# Zirconium-doped crystals: change in volume per atom and density of states near the Fermi level

With PBE in the unnamed code, we calculate the change in volume per atom and density of states near the Fermi level of 8 zirconium-doped crystals and list them below.

```
crystal    crystal structure                      defect  change in volume (%)  DOS within 0.4 eV of the Fermi level (states/eV per atom)
ScNb3Re2                Imm2  Zr-doped, cell of 36 atoms                  0.10                                                      0.585
YAl2             cubic Laves  Zr-doped, cell of 24 atoms                 -1.74                                                      0.492
ScGaInSb3               I4mm  Zr-doped, cell of 30 atoms                  1.02                                                      0.430
HfMoC2                 P-3m1  Zr-doped, cell of 36 atoms                  0.18                                                      0.417
HfTi7Si8                  Pm  Zr-doped, cell of 32 atoms                  1.28                                                      0.410
TiTa2NbC4                R3m  Zr-doped, cell of 32 atoms                  1.58                                                      0.326
YAuGe                 P6_3mc  Zr-doped, cell of 24 atoms                 -1.42                                                      0.292
HfTiSi4                 Amm2  Zr-doped, cell of 54 atoms                  0.15                                                      0.280
```

Zr-doped TiTa2NbC4 has the largest change in volume per atom in the table, 1.58 %, and Zr-doped YAl2 has the smallest change in volume per atom, -1.74 %. Here the change in volume per atom gives no clear guide to the density of states near the Fermi level. Splitting the table, we find a mean change in volume per atom of 1.00 % among the 3 crystals that contain titanium and -0.37 % among the remaining ones.